The band gap and mean nearest-neighbour distance of 17 crystals of space group Pm-3m have been calculated with r2SCAN+D3(BJ), using VASP. The results are collected in the following table. Unlike the other columns, the mean atomic mass follows directly from the formula.

| crystal | band gap (eV) | mean atomic mass (u) | mean nearest-neighbour distance (Å) |
|---|---|---|---|
| Al3InN4 | 2.8 | 31 | 2.1174 |
| AlIn3N4 | 1.1 | 53 | 2.2664 |
| Si | 0.0 | 28 | 2.5082 |
| S | 0.0 | 32 | 2.5543 |
| As | 0.0 | 75 | 2.6880 |
| LiAg3Cl4 | 1.6 | 59 | 2.7245 |
| Se | 0.0 | 79 | 2.7967 |
| Na4BrCl3 | 5.8 | 35 | 2.8219 |
| LiAg3Br4 | 1.4 | 81 | 2.8497 |
| CsK3H4 | 2.9 | 32 | 2.9295 |
| Sn | 0.0 | 119 | 3.0371 |
| Sb | 0.0 | 122 | 3.0647 |
| Sr4Se3S | 2.7 | 77 | 3.0932 |
| Te | 0.0 | 128 | 3.1667 |
| Bi | 0.0 | 209 | 3.2349 |
| Ba4TeS3 | 2.3 | 97 | 3.2890 |
| Ba4Te3S | 2.0 | 121 | 3.4450 |

A tendency is seen for the mean nearest-neighbour distance to rise with the mean atomic mass: a higher mean atomic mass mostly goes with a larger mean nearest-neighbour distance. Against the trend, a higher mean atomic mass is found for As than for CsK3H4 (75 u and 32 u), whereas the mean nearest-neighbour distance of As is smaller: 2.6880 Å, compared with 2.9295 Å.

A further exception is found for Sb and Ba4TeS3: the mean atomic mass of Sb is higher (122 u against 97 u), yet its mean nearest-neighbour distance is smaller (3.0647 Å against 3.2890 Å). The mean nearest-neighbour distance ranges from 2.1174 Å for Al3InN4 to 3.4450 Å for Ba4Te3S.